This table gives calculated values, not measured ones: the mean nearest-neighbour distance, Poisson's ratio, longitudinal speed of sound and Young's modulus of 8 crystals that contain niobium, obtained with PET-MAD-S 1.6 in UPET.

| crystal | mean nearest-neighbour distance (Å) | Poisson's ratio | longitudinal speed of sound (km/s) | Young's modulus (GPa) |
|---|---|---|---|---|
| TiNb2CN2 (Imm2) | 2.1601 | 0.286 | 8.01 | 352.71 |
| HfNbO4 (Pc) | 2.0603 | 0.314 | 6.50 | 249.26 |
| Nb3AsP2 (Cm) | 2.5476 | 0.253 | 6.50 | 243.90 |
| NbCu2Ir (P4/mmm) | 2.6190 | 0.386 | 4.49 | 126.34 |
| Ta3NbRu4 (I4/mmm) | 2.7148 | 0.384 | 4.42 | 138.66 |
| Nb12Al2GaSn (Fm-3) | 2.6694 | 0.333 | 5.01 | 132.55 |
| TiNbSi4 (F222) | 2.5391 | 0.168 | 7.99 | 293.78 |
| Ti2NbSi2Ge (P2/m) | 2.5825 | 0.323 | 5.84 | 133.71 |

- The longitudinal speed of sound ranges from 4.42 km/s for Ta3NbRu4 to 8.01 km/s for TiNb2CN2.
- Crystals with a higher longitudinal speed of sound mostly have a lower Poisson's ratio.
- Counter to this tendency, the Poisson's ratio of TiNb2CN2 (0.286) is higher than that of Nb3AsP2 (0.253), even though the longitudinal speed of sound of TiNb2CN2 is higher (8.01 km/s vs 6.50 km/s).
- The longitudinal speed of sound hardly separates TiNb2CN2 (8.01 km/s) from TiNbSi4 (7.99 km/s), while the Poisson's ratio does: 0.286 against 0.168.